Table of net spin moment per atom and work function for films that contain iron

The table below gives the net spin moment per atom and work function of 11 films that contain iron, calculated with PBE in SIESTA 5.4.2. The structures used here had already been relaxed with another method, PBEsol.

| crystal | crystal structure | film | net moment per atom (μB) | work function (eV) |
|---|---|---|---|---|
| Fe3Sn(0001) | P6_3/mmc | 8.5 Å | 1.745 | 4.307 |
| FePt(101) | P4/mmm | 17.5 Å | 1.664 | 4.943 |
| Fe5Ni(010) | Cmmm | 3.9 Å | 2.372 | 4.645 |
| Fe3Ni2(110) | C2/m | 3.7 Å | 1.971 | 4.151 |
| RbFe2Bi2(101) | I4/mmm | 3.5 Å | 1.047 | 3.317 |
| MnFeCo(100) | Fmm2 | 5.5 Å | 2.198 | 3.459 |
| MnFeNi2(100) | I-4m2 | 5.2 Å | 1.884 | 4.358 |
| FePd3(111) | Cu3Au type | 11.0 Å | 1.065 | 4.889 |
| FeNi3B4(010) | Amm2 | 5.7 Å | 0.148 | 4.613 |
| FeMoSi2(100) | P2_1 | 9.3 Å | 0.278 | 3.645 |
| Fe2C(001) | Pnnm | 4.2 Å | 1.352 | 4.235 |

The work function runs from 3.317 eV for RbFe2Bi2(101) up to 4.943 eV for FePt(101). Sorting the table by work function does not put the net spin moment per atom in any recognisable order. With 4.645 eV and 4.613 eV, Fe5Ni(010) and FeNi3B4(010) are almost equal in work function, yet the net spin moment per atom is 2.372 μB for Fe5Ni(010) and 0.148 μB for FeNi3B4(010).